# Results for crystals of two elements: mean nearest-neighbour distance and density

For 15 crystals of two elements, the mean nearest-neighbour distance and density were calculated with HSE06. The calculations were performed with the unnamed plane-wave code, and the results are collected in the table. Mean atomic masses were obtained from the chemical formulas rather than from the calculations.

```
crystal    structure  mean nearest-neighbour distance (Å)  density (g/cm³)  mean atomic mass (u)
Au5Sn            R32                                2.930           16.594                 183.9
PdRu         WC type                                2.688           12.366                 103.7
HfMo2    cubic Laves                                2.817           11.509                 123.5
HfO2        fluorite                                2.189           10.816                  70.2
FeNi3     Cu3Au type                                2.517            8.543                  58.0
SnO2        P4_2/nmc                                2.006            7.342                  50.2
CdO         wurtzite                                2.193            6.537                  64.2
ZrO2        P4_2/nmc                                2.069            6.111                  41.1
GeC           P6_3mc                                1.973            5.930                  42.3
SrF2        fluorite                                2.516            4.252                  41.9
TiSi2           Fddd                                2.521            4.152                  34.7
ZnS           P6_3mc                                2.349            4.053                  48.7
TiAl2           Cmcm                                2.738            3.528                  33.9
MgS        NiAs type                                2.602            2.658                  28.2
MgS      zinc blende                                2.452            2.062                  28.2
```

The largest mean nearest-neighbour distance in the table is found for Au5Sn, at 2.930 Å, and the smallest for GeC, at 1.973 Å. No clear relation between the mean nearest-neighbour distance and the mean atomic mass is apparent in this table.